How crystals of four elements compare in minimum direct gap and effective electron mass

Calculations with r2SCAN in GPAW supply the minimum direct gap and effective electron mass of 9 crystals of four elements, which the following table sets side by side. One column, the mean atomic mass, stands apart: the formula determines it, not the calculations.

```
crystal	mean atomic mass (u)	minimum direct gap (eV)	electron mass (mₑ)
TiGeN2O (Cc)	33	3.1	2.2
Sr2Ti3PbO9 (P4/mmm)	45	2.5	0.7
TaSn2BiO6 (R-3)	72	2.5	1.0
YScAlN3 (C2/m)	34	1.6	0.3
NaLaPb2O6 (I-42m)	67	0.4	0.2
Sc2BeP2S (P-6m2)	32	1.5	0.6
Zn8TeSe3S4 (P3m1)	63	0.8	0.2
BaMgTe2O7 (Ama2)	48	2.7	1.0
Si4GeSnN8 (Pm)	30	3.5	0.5
```

Crystals with a larger minimum direct gap mostly have a larger effective electron mass as well. Compare Si4GeSnN8 with TaSn2BiO6. The minimum direct gap is larger for Si4GeSnN8, 3.5 eV against 2.5 eV, and still the effective electron mass of Si4GeSnN8 is smaller: 0.5 mₑ against 1.0 mₑ. Si4GeSnN8 has the largest minimum direct gap in the table, 3.5 eV, while NaLaPb2O6 has the smallest, 0.4 eV.